## Minimum direct gap and electron affinity of selected films that contain antimony

The minimum direct gap and electron affinity of 13 films that contain antimony were determined by r2SCAN calculations in the unnamed code and are presented below.

```
crystal            crystal structure    film  minimum direct gap (eV)  electron affinity (eV)
InSb(110)                zinc blende  13.9 Å                      0.8                    3.94
Ga2InB2Sb5(11-20)                R3m   4.1 Å                      1.4                    3.95
AlGa2SbAs2(11-20)               P3m1  10.3 Å                      1.2                    4.17
Al2GaInSbAs3(010)                 Cm   4.2 Å                      2.1                    3.58
Al4GaSb5(11-20)                  R3m   8.7 Å                      1.4                    4.05
Ga4BSb2As3(11-20)                R3m   6.0 Å                      0.3                    4.83
ZnSb(001)                       Pbca   8.1 Å                      0.9                    4.03
KSbO3(10-11)                     R-3  13.6 Å                      3.2                    1.81
Al3InSb3As(11-20)                R3m  13.0 Å                      0.6                    4.27
AlBSb2(11-20)                    R3m   8.1 Å                      0.9                    4.35
ZnSnSbAs(11-20)                  R3m  10.6 Å                      0.5                    4.52
Sr2MgSb2(100)                 Cmc2_1   4.7 Å                      0.8                    2.97
Mg2SbN3(100)                  Cmc2_1  15.4 Å                      2.0                    3.07
```

The largest electron affinity in the table, 4.83 eV, belongs to Ga4BSb2As3(11-20), and the smallest, 1.81 eV, to KSbO3(10-11). In general, the electron affinity is smaller where the minimum direct gap is larger, although the relation is not strict. This tendency is not without exceptions. Although Al4GaSb5(11-20) has the larger minimum direct gap (1.4 eV against 0.8 eV for Sr2MgSb2(100)), its electron affinity of 4.05 eV is larger than that of Sr2MgSb2(100), 2.97 eV. Crystals that contain arsenic, 5 in number, show a mean electron affinity of 4.27 eV, whereas the others show a mean of 3.52 eV.